Computed volume per atom, Fermi velocity and minimum optical phonon frequency, crystals that contain titanium

The table below lists the volume per atom, Fermi velocity and minimum optical phonon frequency of 6 crystals that contain titanium, which we calculate with PBEsol in VASP 6.6.1.

```
crystal                volume per atom (Å³)  mean Fermi velocity (×10⁵ m/s)  min. optical phonon at Γ (cm⁻¹)
TiCuPt (half-Heusler)                 15.87                           2.779                              131
TiNbSi2 (Cmmm)                        14.88                           4.245                               65
TiWGe2 (Pmm2)                         15.39                           5.766                              125
TiPd (P4/mmm)                         14.93                           3.923                              167
TiAl2Ag (I-4m2)                       15.96                           3.787                              156
TiInAg2 (Heusler)                     17.50                           3.772                              112
```

TiInAg2 shows the largest volume per atom in the table, at 17.50 Å³, while TiNbSi2 has the smallest, at 14.88 Å³. As a rule, where the volume per atom is larger, the Fermi velocity is lower. The tendency does not hold for TiWGe2 and TiNbSi2. With 15.39 Å³ against 14.88 Å³, TiWGe2 has the larger volume per atom, yet its Fermi velocity (5.766 ×10⁵ m/s) is higher than that of TiNbSi2 (4.245 ×10⁵ m/s).